The table below lists the change in volume per atom, maximum atomic spin moment and distance to the site's neighbours of 8 point defects in crystals that contain tin, calculated with r2SCAN in the unnamed code.

```
crystal	crystal structure	defect	change in volume (%)	max. spin moment of an atom (μB)	mean distance to neighbours (Å)
MgSnO3	R-3	25% Al	-3.72	0.2	1.94
SnC	P6_3mc	6.25% V, +0.8% biaxial strain in the (0001) plane	-0.80	0.8	2.04
ZnSnP2	I-42d	Cr-doped, cell of 32 atoms	-1.87	2.4	2.32
Cu2ZnSnS4	I-42m	Cr-doped, cell of 40 atoms	0.39	3.4	2.38
SrSnO3	Imma	2.78% P	2.52	0.5	2.39
KSn2Cl5	I4/mcm	12.5% In	0.57	0.3	2.56
PtSn3SeS7	R3m	As-doped, cell of 48 atoms	0.51	0.3	2.68
Cu3Sn	P6_3/mmc	5.56% Mn	1.20	3.9	2.73
```

At the two ends of the change in volume per atom range stand SrSnO3 with 2.78% P, at the top with 2.52 %, and MgSnO3 with 25% Al, at the bottom with −3.72 %. There is a general trend for the change in volume per atom and the distance to the site's neighbours to rise together, although it does not hold for every crystal. SrSnO3 with 2.78% P goes against the trend when set beside As-doped PtSn3SeS7. Its change in volume per atom is larger, 2.52 % against 0.51 %, while its distance to the site's neighbours is smaller, 2.39 Å against 2.68 Å.